**Results for crystals of four elements: density and mean nearest-neighbour distance**

Listed below are the density and mean nearest-neighbour distance of 10 crystals of four elements. The numbers come from calculations with MACE-MPA-0 as the method and MACE as the code. The mean atomic mass is given for reference and is obtained from the formula alone.

| crystal | structure | density (g/cm³) | mean atomic mass (u) | mean nearest-neighbour distance (Å) |
|---|---|---|---|---|
| ZrSn2Pb3O9 | Pmm2 | 8.299 | 72.9 | 2.1542 |
| CoCu2Ag3Sn6 | P-3m1 | 7.995 | 101.8 | 2.6855 |
| Sr2FeBiO6 | Fm-3m | 6.421 | 53.6 | 2.1934 |
| La4Mn3RuSi4 | Pmm2 | 6.098 | 77.8 | 2.6525 |
| SrTi2SnSe6 | P4/mmm | 5.214 | 77.6 | 2.6840 |
| Zn2AlCuTe4 | I-42m | 5.214 | 91.5 | 2.6427 |
| Zn5Te2SeS2 | Imm2 | 4.906 | 72.5 | 2.4969 |
| Ca3TaAs2C | P-6m2 | 4.829 | 66.1 | 2.6258 |
| ScInCu2S4 | I-4 | 3.978 | 51.9 | 2.3761 |
| AlGa2InP4 | R3m | 3.779 | 50.6 | 2.4128 |

In most pairs of crystals, the one with the higher mean atomic mass also has the larger mean nearest-neighbour distance. The mean atomic mass of ZrSn2Pb3O9 is higher than that of AlGa2InP4, 72.9 u compared with 50.6 u, and still its mean nearest-neighbour distance is smaller: 2.1542 Å for ZrSn2Pb3O9, 2.4128 Å for AlGa2InP4. The tendency is broken by Zn2AlCuTe4 and SrTi2SnSe6 as well. Here the higher mean atomic mass belongs to Zn2AlCuTe4, 91.5 u as opposed to 77.6 u, whereas the mean nearest-neighbour distance is smaller for Zn2AlCuTe4 (2.6427 Å) than for SrTi2SnSe6 (2.6840 Å). No crystal here exceeds CoCu2Ag3Sn6 in mean nearest-neighbour distance, which reaches 2.6855 Å, and none falls below ZrSn2Pb3O9, which comes to 2.1542 Å. Whether each of these crystals can actually be made is not something these calculations answer. Some of them exist only on paper.